**Formation energy, mean nearest-neighbour distance and density of states near the Fermi level calculated for crystals that contain zinc**

The table lists the formation energy, mean nearest-neighbour distance and density of states near the Fermi level of 10 crystals that contain zinc, as calculated with WC in SIESTA 5.4.2.

```
crystal     structure  formation energy (eV/atom)  mean nearest-neighbour distance (Å)  DOS within 0.2 eV of the Fermi level (states/eV per atom)
LaZn2GaAs      P4/nmm                      −0.513                                2.648                                                      0.281
ZnIn3Pt2          R3m                      −0.393                                2.679                                                      0.409
Zn2SeS           R-3m                      −0.535                                2.568                                                      0.182
ZnHg2TeSe2       Immm                      −0.236                                2.779                                                      0.404
LaZn2AlAs      P4/nmm                      −0.453                                2.667                                                      0.315
Mg2ZnCuO4         R3m                      −1.910                                2.113                                                      0.384
Zn3Au           P-6m2                      −0.078                                2.646                                                      0.213
LaZn2SnAs      P4/nmm                      −0.472                                2.729                                                      0.349
SrZn5          P6/mmm                      −0.217                                2.677                                                      0.358
ZnGeH6            R-3                       0.260                                1.719                                                      0.125
```

The highest density of states near the Fermi level in the table is found for ZnIn3Pt2 (0.409 states/eV per atom), the lowest for ZnGeH6 (0.125 states/eV per atom). Where the mean nearest-neighbour distance is larger, the density of states near the Fermi level is, as a rule, higher too. An exception is formed by LaZn2GaAs and Mg2ZnCuO4: the mean nearest-neighbour distance of LaZn2GaAs (2.648 Å) is larger than that of Mg2ZnCuO4 (2.113 Å), yet its density of states near the Fermi level (0.281 states/eV per atom) is lower than that of Mg2ZnCuO4 (0.384 states/eV per atom). A close match in the mean nearest-neighbour distance is found between Zn3Au and SrZn5 (2.646 Å and 2.677 Å). Their densities of states near the Fermi level, 0.213 states/eV per atom and 0.358 states/eV per atom, are clearly apart.